Calculated lattice parameter a, density of states near the Fermi level and elastic constant C44 for crystals of the Cu3Au type

The table lists lattice parameter a, density of states near the Fermi level and elastic constant C44 for 9 crystals of the Cu3Au type. All values were calculated with vdW-DF-cx in SIESTA 5.4.2.

```
crystal   a (Å)  DOS within 0.2 eV of the Fermi level (states/eV per atom)  C44 (GPa)
HfIr3    3.9354                                                        0.7      226.9
YPt3     4.0765                                                        0.7      107.5
NbRh3    3.8594                                                        0.6      203.1
TaRh3    3.8602                                                        0.5      211.2
ScIn3    4.4803                                                        0.5       26.1
ScGa3    4.0857                                                        0.4       41.4
NbIr3    3.8912                                                        0.4      274.5
TaIr3    3.8931                                                        0.4      282.0
ScAl3    4.0998                                                        0.3       73.0
```

Of all entries, TaIr3 has the highest elastic constant C44 (282.0 GPa). ScIn3 has the lowest (26.1 GPa). Sorting by the elastic constant C44 roughly sorts the crystals by the lattice parameter a in reverse. One exception involves TaIr3 and NbRh3. Of the two, TaIr3 has the higher elastic constant C44, 282.0 GPa to 203.1 GPa. Its lattice parameter a, at 3.8931 Å, is larger than the 3.8594 Å of NbRh3.